Here are the calculated minimum direct gaps for 7 crystals that contain oxygen, obtained with rMS-RPBEl in VASP 6.6.1. The structures used here were relaxed beforehand with r2SCAN. The mean atomic mass in the table is not a calculated result. It follows from the formula.

```json
[
  {"crystal": "SiGeSn2O8 (Cmmm)", "mean atomic mass (u)": 38.8, "minimum direct gap (eV)": 1.954},
  {"crystal": "HfSiSn2O8 (Cmmm)", "mean atomic mass (u)": 47.7, "minimum direct gap (eV)": 2.663},
  {"crystal": "TiGeO4 (Pmn2_1)", "mean atomic mass (u)": 30.7, "minimum direct gap (eV)": 2.000},
  {"crystal": "MgTa2O6 (Cmmm)", "mean atomic mass (u)": 53.6, "minimum direct gap (eV)": 2.799},
  {"crystal": "SrPtS2O (Cmcm)", "mean atomic mass (u)": 72.6, "minimum direct gap (eV)": 0.743},
  {"crystal": "SiSn2PbO8 (Cmmm)", "mean atomic mass (u)": 50.1, "minimum direct gap (eV)": 0.598},
  {"crystal": "HfGeO4 (Pmn2_1)", "mean atomic mass (u)": 52.5, "minimum direct gap (eV)": 2.474}
]
```

For this set, the mean atomic mass and the minimum direct gap appear unrelated.